**Calculated Drude plasma energy, Fermi velocity, basal-plane product of resistivity and mean free path and density of states near the Fermi level of crystals of two elements**

We calculate the Drude plasma energy, Fermi velocity, basal-plane product of resistivity and mean free path and density of states near the Fermi level of 8 crystals of two elements with LDA, using FLEUR MaX-R8.1, and collect the results in the table below. We take the crystal structures as relaxed with r2SCAN and do not relax them again.

| crystal | Drude plasma energy (eV) | mean Fermi velocity (×10⁵ m/s) | basal-plane product of resistivity and mean free path (×10⁻¹⁶ Ω m²) | DOS within 0.2 eV of the Fermi level (states/eV per atom) |
|---|---|---|---|---|
| RhIr (R-3m) | 9.747 | 6.1 | 3.538 | 1.1 |
| PtIr (R-3m) | 8.442 | 4.8 | 4.410 | 1.3 |
| IrW (P4/mmm) | 7.346 | 7.9 | 7.356 | 0.4 |
| RhW (P4/mmm) | 7.187 | 7.5 | 7.304 | 0.5 |
| TaAu (P4/mmm) | 6.809 | 6.0 | 6.035 | 0.7 |
| TaPt (P4/mmm) | 6.510 | 6.2 | 8.083 | 0.6 |
| AgPd (R-3m) | 6.288 | 6.4 | 7.767 | 0.5 |
| AuPd (R-3m) | 5.975 | 4.7 | 7.967 | 0.7 |

The basal-plane product of resistivity and mean free path is largest for TaPt, at 8.083 ×10⁻¹⁶ Ω m², and smallest for RhIr, at 3.538 ×10⁻¹⁶ Ω m². In most cases a larger basal-plane product of resistivity and mean free path comes with a lower Drude plasma energy. A comparison of IrW and TaAu runs against this tendency. IrW has the larger basal-plane product of resistivity and mean free path of the two (7.356 ×10⁻¹⁶ Ω m² against 6.035 ×10⁻¹⁶ Ω m²), while its Drude plasma energy (7.346 eV) is higher than that of TaAu (6.809 eV). Averaging over the 3 crystals that contain iridium, we obtain a basal-plane product of resistivity and mean free path of 5.101 ×10⁻¹⁶ Ω m². The remaining crystals average 7.431 ×10⁻¹⁶ Ω m².